### Crystals that contain phosphorus: density, formation energy and volume per atom

Below are 13 crystals that contain phosphorus. For each, the table gives density, formation energy and volume per atom as calculated with PET-MAD-S 1.6+D3(BJ) in UPET.

| crystal | density (g/cm³) | formation energy (eV/atom) | volume per atom (Å³) |
|---|---|---|---|
| In3SbAsP (Cm) | 5.46 | -0.29 | 28.992 |
| GaIn2As2P (I-4m2) | 5.27 | -0.38 | 25.238 |
| Al6Sb3AsP2 (Cm) | 3.70 | -0.37 | 24.860 |
| Al3SbAsP (Cm) | 3.60 | -0.47 | 23.702 |
| Ga3SbAsP (Cm) | 5.18 | -0.36 | 23.342 |
| AlGaIn2P4 (Cm) | 4.15 | -0.47 | 22.534 |
| Al3As2P (Cc) | 3.33 | -0.63 | 21.778 |
| Ga2InP3 (Cm) | 4.43 | -0.43 | 21.700 |
| SbP5 (Cm) | 3.58 | 0.08 | 21.364 |
| Al2GaP3 (P3m1) | 2.98 | -0.65 | 20.137 |
| Be2PI (R3m) | 3.64 | -0.35 | 20.056 |
| Al2GaB3P6 (Cm) | 3.03 | -0.28 | 15.621 |
| Al2B3P5 (Cm) | 2.76 | -0.37 | 14.493 |

The density of In3SbAsP is 5.46 g/cm³, the highest here. The density of Al2B3P5 is 2.76 g/cm³, the lowest here. The density follows the volume per atom in most cases. A larger volume per atom tends to mean a higher density.

Compare Al3SbAsP with Ga2InP3. Al3SbAsP has the larger volume per atom (23.702 Å³ against 21.700 Å³), but its density is lower (3.60 g/cm³ against 4.43 g/cm³). Density (g/cm³) = 1.6605 × mean atomic mass (u) / volume per atom (Å³). The volume per atom is almost equal for Al3SbAsP (23.702 Å³) and Ga3SbAsP (23.342 Å³). The density is not: 3.60 g/cm³ against 5.18 g/cm³.

Whether each crystal can be made is not shown by calculations like these. Some may exist only on paper.